## Table of minimum direct gap and interlayer binding energy: sheets that contain indium

Values: minimum direct gap and interlayer binding energy of 9 sheets that contain indium, obtained from PBE+D3(BJ) calculations run in Quantum ESPRESSO 7.5.

```
crystal                            form  minimum direct gap (eV)  binding energy of the two layers (J/m²)
GaInTeSe           parallel, Se over Te                      1.2                                    0.192
GaInS2      parallel, S over a deeper S                      1.4                                    0.287
GaInSe2         turned 180°, Se over Ga                      1.1                                    0.298
InSe      turned 180°, Se over a hollow                      1.0                                    0.305
InTe      turned 180°, Te over a hollow                      1.0                                    0.316
In2TeSe         turned 180°, Se over In                      0.9                                    0.302
GaInSeS   turned 180°, Se over a hollow                      1.1                                    0.296
In2SeS           turned 180°, S over In                      1.2                                    0.292
InS                 parallel, S over In                      1.4                                    0.285
```

- Of all entries, InTe has the highest interlayer binding energy, at 0.316 J/m², while GaInTeSe has the lowest, at 0.192 J/m².
- Broadly, minimum direct gap and interlayer binding energy run opposite, so a larger minimum direct gap usually means a lower interlayer binding energy.
- GaInS2 goes against this: its minimum direct gap is larger than that of GaInTeSe (1.4 eV against 1.2 eV), yet its interlayer binding energy is higher (0.287 J/m² against 0.192 J/m²).
- The 4 crystals that contain gallium have a mean interlayer binding energy of 0.268 J/m², the others one of 0.300 J/m².